**Surface energy and work function computed for films that contain tellurium**

For 9 films that contain tellurium, the surface energy and work function given below were obtained from PBEsol calculations performed with the unnamed plane-wave code.

```
crystal          crystal structure    film  surface energy (J/m²)  work function (eV)
Nb2Te3(010)                   C2/m   7.3 Å                   0.88                4.60
La4InTe3(100)               I4/mmm  12.8 Å                   0.55                3.22
PdTe2(11-20)             CdI2 type  10.1 Å                   0.74                4.78
Sn3Te2Se(10-10)              P-3m1   3.8 Å                   0.54                4.37
Ag4TeSe5(110)                 I4/m  18.5 Å                   0.46                4.82
Y5AuTe4(001)                  I4/m  12.1 Å                   0.58                3.27
In2Te(100)                    C2/m  12.9 Å                   0.36                4.42
PtTeSe(010)                     Cm   3.9 Å                   0.58                4.53
Cu2GeTeS2(100)                Imm2   5.9 Å                   0.41                5.25
```

The largest work function in the table is that of Cu2GeTeS2(100), at 5.25 eV, whereas La4InTe3(100), at 3.22 eV, has the smallest. A comparison of the work function with the surface energy reveals no clear trend for the crystals listed. Comparable values of the work function (4.60 eV for Nb2Te3(010), 4.53 eV for PtTeSe(010)) are accompanied by distinctly different values of the surface energy (0.88 J/m² and 0.58 J/m²).